For 10 crystals that contain titanium, the mean nearest-neighbour distances were calculated with r2SCAN+rVV10 using VASP 6.6.1. The results are tabulated below. The mean atomic mass was added from the formula and did not come from the calculations.

\begin{tabular}{lrr}
\hline
crystal & mean atomic mass (u) & mean nearest-neighbour distance (Å) \\
\hline
TiW (Cmmm) & 115.85 & 2.730 \\
HfTiSe4 (P-3m1) & 90.37 & 2.612 \\
TiPtSe2S2 (P-3m1) & 77.50 & 2.475 \\
Zr2TiSe4S2 (P-3m1) & 67.81 & 2.609 \\
Zr2HfTiSi4 (Pmm2) & 65.14 & 2.664 \\
Ba2TiSnO6 (Fm-3m) & 53.72 & 2.167 \\
TiS2 (rutile) & 37.33 & 2.367 \\
SrTiO3 (cubic perovskite) & 36.70 & 2.114 \\
Ti2SiO2 (I-4m2) & 31.16 & 1.972 \\
TiO2 (I4\_1/amd) & 26.62 & 1.933 \\
\hline
\end{tabular}

At the top of the range for mean nearest-neighbour distance stood TiW with 2.730 Å, and at the bottom stood TiO2 with 1.933 Å. In most cases, a crystal with a larger mean nearest-neighbour distance also showed a higher mean atomic mass. Against this tendency, the mean atomic mass of Zr2HfTiSi4 (65.14 u) was lower than that of TiPtSe2S2 (77.50 u), even though Zr2HfTiSi4 had the larger mean nearest-neighbour distance (2.664 Å against 2.475 Å).